Below are the maximum atomic spin moment and gap between filled and empty levels of 10 point defects in crystals that contain silicon. Every value was computed with PBEsol+D3 using SIESTA 5.4.2. Before these calculations, all structures had been relaxed using PBEsol.

| crystal | crystal structure | defect | max. spin moment of an atom (μB) | gap between filled and empty levels (eV) |
|---|---|---|---|---|
| MgSiP2 | I-42d | P vacancy, cell of 31 atoms | 0.18 | 0.00 |
| SiCO4 | P2_1 | Al-doped, cell of 24 atoms | 0.18 | 0.00 |
| Mg2SiGeN4 | P2_1 | B-doped, cell of 32 atoms | 0.21 | 0.00 |
| ZnSiO3 | R32 | Zn vacancy, cell of 39 atoms | 0.23 | 0.00 |
| Si3Ge3N8 | Cc | O-doped, cell of 28 atoms | 0.42 | 0.16 |
| Si5GeN8 | I-4 | Si vacancy (site 2 of 2), cell of 27 atoms | 0.52 | 0.00 |
| Ba2SiO4 | Pnma | La-doped, cell of 28 atoms | 0.54 | 0.08 |
| Si3N4 | P6_3/m | close pair of C dopants, cell of 28 atoms | 0.71 | 0.26 |
| SiGe5N8 | Pm | C-doped, cell of 28 atoms | 0.73 | 0.40 |
| Si2SnO6 | C2/c | Si vacancy, cell of 35 atoms | 1.21 | 0.28 |

The maximum atomic spin moment and the gap between filled and empty levels go roughly together in this table, in that a larger maximum atomic spin moment usually comes with a larger gap between filled and empty levels. One exception is the Si vacancy in Si5GeN8 against O-doped Si3Ge3N8: the Si vacancy in Si5GeN8 has the larger maximum atomic spin moment (0.52 μB against 0.42 μB), yet its gap between filled and empty levels is smaller, at 0.00 eV compared with 0.16 eV.